**Computed longitudinal speed of sound, lattice parameter a, shear modulus and Debye temperature across crystals of space group Fd-3m**

For 11 crystals of space group Fd-3m, we calculated the longitudinal speed of sound, lattice parameter a, shear modulus and Debye temperature with SevenNet-0 as implemented in SevenNet.

| crystal | longitudinal speed of sound (km/s) | a (Å) | shear modulus (GPa) | elastic Debye temperature (K) |
|---|---|---|---|---|
| Zn3O4 | 5.82 | 8.5581 | 29.4 | 347.9 |
| In2Os2O7 | 5.42 | 10.1598 | 67.7 | 397.8 |
| Hf2Sb2O7 | 5.66 | 10.6181 | 69.5 | 413.7 |
| Lu2Hf2O7 | 5.62 | 10.3888 | 94.4 | 442.9 |
| Sc2Os2O7 | 6.21 | 9.9671 | 71.2 | 450.7 |
| Os2As2O7 | 6.48 | 10.1314 | 83.8 | 468.9 |
| Lu2Zr2O7 | 6.18 | 10.4600 | 83.8 | 473.0 |
| TaNbC2 | 6.67 | 8.9870 | 133.6 | 518.7 |
| Si2Sb2O7 | 7.58 | 9.8252 | 73.6 | 541.8 |
| TiCrC2 | 8.58 | 8.3864 | 105.5 | 692.2 |
| Y2Si2O7 | 8.34 | 9.6995 | 105.5 | 696.5 |

TiCrC2 shows the highest longitudinal speed of sound, 8.58 km/s. At the other end, In2Os2O7 has the lowest longitudinal speed of sound, 5.42 km/s. There is a tendency for the longitudinal speed of sound to be higher where the Debye temperature is higher. Lu2Hf2O7 and Zn3O4 run against this tendency. Lu2Hf2O7 has the higher Debye temperature of the two (442.9 K against 347.9 K), yet its longitudinal speed of sound is lower (5.62 km/s against 5.82 km/s).